We calculated the mean nearest-neighbour distance, minimum direct gap and density of 17 crystals of two elements with PBEsol+D3(BJ) in Quantum ESPRESSO 7.5. The table reports the results. The mean atomic mass is not a result of the calculations. It follows directly from the formula.

```
crystal    structure  mean nearest-neighbour distance (Å)  mean atomic mass (u)  minimum direct gap (eV)  density (g/cm³)
GaN        rock salt                                2.097                  41.9                    3.052              7.5
InP      zinc blende                                2.516                  72.9                    0.730              4.9
CaF2        fluorite                                2.330                  26.0                    7.630              3.3
AlP      zinc blende                                2.349                  29.0                    3.331              2.4
BN       zinc blende                                1.556                  12.4                    8.850              3.5
SiC      zinc blende                                1.875                  20.0                    4.477              3.3
RbF        rock salt                                2.762                  52.2                    5.976              4.1
CaC2          I4/mmm                                1.681                  21.4                    2.053              2.4
NaBr       rock salt                                2.906                  51.4                    4.239              3.5
GaN      zinc blende                                1.938                  41.9                    1.822              6.2
Ag2Se          Pn-3m                                2.392                  98.2                    1.506              5.8
N2O             Pnma                                1.153                  14.7                    5.947              1.6
AgI        rock salt                                2.944                 117.4                    2.692              7.6
CdF2        fluorite                                2.317                  50.1                    3.407              6.5
BP       zinc blende                                1.944                  20.9                    3.412              3.1
NaH         P6_3/mmc                                2.231                  12.0                    3.917              1.3
BaO2          I4/mmm                                1.862                  56.4                    2.084              5.9
```

As a rule, a higher mean atomic mass goes with a larger mean nearest-neighbour distance, though the rule need not hold for every pair. The tendency does not hold for BaO2 and CaF2. Although the mean atomic mass is higher for BaO2, at 56.4 u compared with 26.0 u, its mean nearest-neighbour distance of 1.862 Å is smaller than the 2.330 Å of CaF2. Of all crystals in the table, AgI has the largest mean nearest-neighbour distance, at 2.944 Å. The smallest mean nearest-neighbour distance belongs to N2O, at 1.153 Å.